This report covers 12 crystals of space group P-3m1 that contain fluorine. Their band gaps were obtained from r2SCAN calculations carried out in VASP 6.6.1 and are given in the following table. Before the present calculations, PBE had been used to relax the crystal structures. Unlike the other columns, the mean atomic mass was not calculated but derived from the formula.

```
crystal	mean atomic mass (u)	band gap (eV)
LuF3	57.99	7.95
Na5LiF6	19.66	7.04
K5LiF6	26.37	6.61
Rb2SnF6	44.85	6.15
K2PtF6	43.03	2.98
Cs2LiFeF6	44.26	2.68
Rb2LiFeF6	34.77	2.63
Na2LiFeF6	22.28	2.61
LiTl2FeF6	58.55	2.59
K2LiFeF6	25.50	2.59
LiAg5F6	55.02	0.34
Na2VF6	23.43	0.00
```

No clear relation between band gap and mean atomic mass is apparent in this table. The series Na2LiFeF6 2.61 eV, K2LiFeF6 2.59 eV, Rb2LiFeF6 2.63 eV, Cs2LiFeF6 2.68 eV differs only in one element, taken from successive rows of the same group. Its band gap, however, does not vary monotonically. Although the band gap of Rb2LiFeF6 (2.63 eV) is close to that of LiTl2FeF6 (2.59 eV), their mean atomic masses differ markedly, at 34.77 u and 58.55 u. At the upper end of the range, LuF3 reaches a band gap of 7.95 eV. At the lower end stands Na2VF6, with 0.00 eV.